In this experiment 13 crystals that contain yttrium were calculated with PBE in VASP, and their net spin moment per atom, volume per atom and formation energy are set out below. The mean atomic mass is fixed by the composition and is not an outcome of the calculations.

\begin{tabular}{lrrrrr}
\hline
crystal & structure & net moment per atom (μB) & volume per atom (Å³) & formation energy (eV/atom) & mean atomic mass (u) \\
\hline
Y5Mn2Fe8 & I4\_1/a & 0.970 & 15.9 & -0.022 & 66.74 \\
YVCo3C & P6/mmm & 0.000 & 12.4 & -0.185 & 54.78 \\
YFe2Co2Ge2 & Pnnm & 0.926 & 14.5 & -0.364 & 66.25 \\
Y3Ga10Fe & Pmmm & 0.000 & 19.3 & -0.449 & 72.84 \\
Y3Al4Ga4Fe3 & Immm & 0.000 & 17.6 & -0.454 & 58.65 \\
YNi2B2 & C2/c & 0.000 & 12.1 & -0.567 & 45.58 \\
YFeB4 & Pbam & 0.000 & 9.4 & -0.618 & 31.33 \\
Y3Ni2Rh2Ge4 & Immm & 0.000 & 18.4 & -0.790 & 80.04 \\
Y2Ni3Si5 & Ibam & 0.000 & 15.1 & -0.798 & 49.43 \\
YFeAsS & P4/nmm & 0.466 & 19.8 & -0.914 & 62.93 \\
Y2MnFeO6 & Fm-3m & 0.700 & 11.1 & -2.323 & 38.46 \\
LaYCr2O6 & R3 & 0.000 & 11.6 & -2.784 & 42.78 \\
Y2TiMnO6 & P2\_1/m & 0.498 & 11.9 & -3.007 & 37.66 \\
\hline
\end{tabular}

YFeAsS shows the largest volume per atom in the table (19.8 Å³), YFeB4 the smallest (9.4 Å³). On the whole, the volume per atom is larger where the mean atomic mass is higher. The tendency fails for Y5Mn2Fe8 relative to YFeAsS: the mean atomic mass is higher for Y5Mn2Fe8 (66.74 u, as against 62.93 u), whereas the volume per atom is smaller (15.9 Å³, as against 19.8 Å³). The same holds for YFe2Co2Ge2 relative to Y3Al4Ga4Fe3. Its mean atomic mass is higher (66.25 u against 58.65 u), while its volume per atom is smaller (14.5 Å³ against 17.6 Å³). Dividing the table by whether the crystals contain oxygen gives a mean volume per atom of 11.5 Å³ for the 3 that do and 15.4 Å³ for those that do not.